Electron affinity, minimum direct gap and ionisation energy of films that contain germanium

For 9 films that contain germanium, we compute the electron affinity, minimum direct gap and ionisation energy with PBE, using CP2K, and collect the results in the table below. For the geometry, we rely on a prior relaxation with LDA.

| crystal | crystal structure | film | electron affinity (eV) | minimum direct gap (eV) | ionisation energy (eV) |
|---|---|---|---|---|---|
| CsAgGeCl6(111) | – | 11 Å, Ag at the surface | 5.7 | 1.595 | 7.28 |
| Ge3N4(0001) | P6_3/m | 6.1 Å | 4.9 | 1.241 | 6.16 |
| ZnGeAs2(110) | I-42d | 7.9 Å | 4.5 | 0.893 | 4.88 |
| Cs2GeCl6(111) | – | 11 Å, Cs at the surface | 4.2 | 2.298 | 6.53 |
| Si2GeC(11-20) | P3m1 | 3.4 Å | 4.2 | 0.651 | 4.82 |
| MgGeO3(11-20) | R-3 | 7.4 Å | 4.2 | 2.800 | 6.96 |
| Ga2GeTe(11-20) | R3m | 8.3 Å | 4.0 | 0.820 | 4.58 |
| GeSn(10-10) | wurtzite | 11.1 Å, H-capped | 3.8 | 0.711 | 4.42 |
| Mg4SiGe(101) | P4/mmm | 14.5 Å | 2.9 | 0.414 | 3.24 |

The electron affinity ranges from 2.9 eV for Mg4SiGe(101) up to 5.7 eV for CsAgGeCl6(111). Crystals with a larger electron affinity tend to have a higher ionisation energy as well.

Ge3N4(0001) does not follow this trend. Its electron affinity is larger than that of MgGeO3(11-20) (4.9 eV against 4.2 eV), but its ionisation energy is lower (6.16 eV against 6.96 eV). ZnGeAs2(110) and Cs2GeCl6(111) also break the trend. The electron affinity of ZnGeAs2(110) is larger (4.5 eV versus 4.2 eV), yet ZnGeAs2(110) has a lower ionisation energy, 4.88 eV against 6.53 eV.